# Crystals that contain bismuth: maximum atomic spin moment, density of states near the Fermi level and degree of spin polarisation near the Fermi level

So what we're looking at is maximum atomic spin moment, density of states near the Fermi level and degree of spin polarisation near the Fermi level for 6 crystals that contain bismuth, all calculated with PBE in VASP.

| crystal | structure | max. spin moment of an atom (μB) | DOS within 0.2 eV of the Fermi level (states/eV per atom) | degree of spin polarisation (%) |
|---|---|---|---|---|
| Mn6GaBi | P-6m2 | 1.9 | 0.9 | 3.02 |
| Mn3Cr3Bi2 | P-6m2 | 2.2 | 0.9 | 19.68 |
| VBiSe2O2 | Cmmm | 0.8 | 0.5 | 29.83 |
| LiNd2AgBi4 | P-4m2 | 3.1 | 1.2 | 65.67 |
| LaTiBi2O6 | P3m1 | 0.8 | 0.4 | 85.18 |
| ErBi | rock salt | 2.5 | 3.8 | 87.41 |

There's a tendency here. Where the density of states near the Fermi level is higher, the maximum atomic spin moment is usually larger as well. Against the trend, ErBi has a higher density of states near the Fermi level than LiNd2AgBi4, 3.8 states/eV per atom against 1.2 states/eV per atom, and a maximum atomic spin moment that is smaller, 2.5 μB against 3.1 μB.